### Results for crystals that contain cadmium: band gaps

The table lists the band gaps of 8 crystals that contain cadmium, calculated with PBE in Quantum ESPRESSO. Structural relaxation had been done earlier with PBEsol, and those structures were used as input. Mean atomic masses were taken from the formulas and did not come from the calculations.

```
crystal      structure  band gap (eV)  mean atomic mass (u)
CdPdP4              Pc            0.2                  57.1
K4Zn3CdO6           P1            1.2                  40.1
Mg3CdTe2SeS       Pmm2            1.5                  68.9
Ca3MgCdO5         Imm2            2.4                  33.7
Cd2TeSe          P-4m2            0.5                 107.8
CdSe          wurtzite            0.6                  95.7
Cd4Se3S          P-43m            0.7                  89.8
LaCdCuPd         F-43m            0.0                 105.3
```

At 2.4 eV, Ca3MgCdO5 showed the largest band gap of the table. LaCdCuPd showed the smallest band gap, at 0.0 eV. Band gap and mean atomic mass tended to move in opposite directions: where the band gap was larger, the mean atomic mass was mostly lower. CdSe and CdPdP4 did not follow this tendency. CdSe had the larger band gap of the two (0.6 eV against 0.2 eV), but its mean atomic mass of 95.7 u was higher than the 57.1 u of CdPdP4.